For 9 crystals of space group R-3m, the elastic constant C11, elastic constant C33 and bulk modulus below were calculated with LDA in CP2K 2026.2.

```json
[
  {"crystal": "ZnGeN2", "C11 (GPa)": 467, "C33 (GPa)": 446.74, "bulk modulus (GPa)": 224.6},
  {"crystal": "SiGe", "C11 (GPa)": 176, "C33 (GPa)": 184.40, "bulk modulus (GPa)": 85.4},
  {"crystal": "CdPbSe2", "C11 (GPa)": 105, "C33 (GPa)": 93.20, "bulk modulus (GPa)": 67.3},
  {"crystal": "AsP3", "C11 (GPa)": 174, "C33 (GPa)": 65.92, "bulk modulus (GPa)": 64.8},
  {"crystal": "Sb2Te3", "C11 (GPa)": 85, "C33 (GPa)": 54.94, "bulk modulus (GPa)": 42.7},
  {"crystal": "C", "C11 (GPa)": 1109, "C33 (GPa)": 37.28, "bulk modulus (GPa)": 164.1},
  {"crystal": "In2GeTe4", "C11 (GPa)": 78, "C33 (GPa)": 36.67, "bulk modulus (GPa)": 36.9},
  {"crystal": "La2GeBr2", "C11 (GPa)": 74, "C33 (GPa)": 32.66, "bulk modulus (GPa)": 29.4},
  {"crystal": "La2GeI2", "C11 (GPa)": 64, "C33 (GPa)": 32.40, "bulk modulus (GPa)": 26.1}
]
```

- Crystals with a higher elastic constant C11 mostly have a higher bulk modulus.
- The tendency does not hold for AsP3 against CdPbSe2. With an elastic constant C11 of 174 GPa against 105 GPa, AsP3 still has a bulk modulus of 64.8 GPa, which is lower than the 67.3 GPa of CdPbSe2.
- The highest bulk modulus belongs to ZnGeN2, at 224.6 GPa, and the lowest bulk modulus to La2GeI2, at 26.1 GPa.